Poisson's ratio, Young's modulus, longitudinal speed of sound and mean nearest-neighbour distance for a set of crystals that contain calcium

This table covers 10 crystals that contain calcium. For each, it gives the Poisson's ratio, Young's modulus, longitudinal speed of sound and mean nearest-neighbour distance, calculated with SevenNet-l3i5 in SevenNet 0.13.0.

| crystal | structure | Poisson's ratio | Young's modulus (GPa) | longitudinal speed of sound (km/s) | mean nearest-neighbour distance (Å) |
|---|---|---|---|---|---|
| SrCaHf2O6 | Amm2 | 0.2541 | 215.99 | 6.081 | 2.16 |
| CaSc2HfO6 | R3 | 0.3032 | 176.83 | 6.752 | 2.09 |
| Ca2AgO3 | C2/m | 0.2679 | 116.34 | 5.578 | 2.25 |
| SrCa2F6 | P-3m1 | 0.3081 | 87.48 | 5.878 | 2.39 |
| CaPbF4 | R-3m | 0.3184 | 75.33 | 4.374 | 2.42 |
| Ca2Si | antifluorite | 0.2691 | 47.99 | 5.540 | 3.11 |
| CaCuSe2 | P4/mmm | 0.3720 | 37.16 | 3.764 | 2.61 |
| Ca3La3Pb2 | R-3m | 0.3140 | 35.32 | 2.891 | 3.59 |
| Na3CaBiSe4 | P-43m | 0.3885 | 18.30 | 3.190 | 2.88 |
| Sr5Ca3 | I4/mmm | 0.3190 | 15.54 | 3.087 | 4.12 |

The longitudinal speed of sound ranges from 2.891 km/s for Ca3La3Pb2 to 6.752 km/s for CaSc2HfO6. The longitudinal speed of sound largely follows the Young's modulus. Crystals with a higher Young's modulus mostly show a higher longitudinal speed of sound. Compare SrCaHf2O6 with CaSc2HfO6. The Young's modulus of SrCaHf2O6 is higher, at 215.99 GPa against 176.83 GPa. But its longitudinal speed of sound is lower, at 6.081 km/s against 6.752 km/s. The 3 crystals that contain oxygen have a mean longitudinal speed of sound of 6.137 km/s. The others have a mean of 4.103 km/s.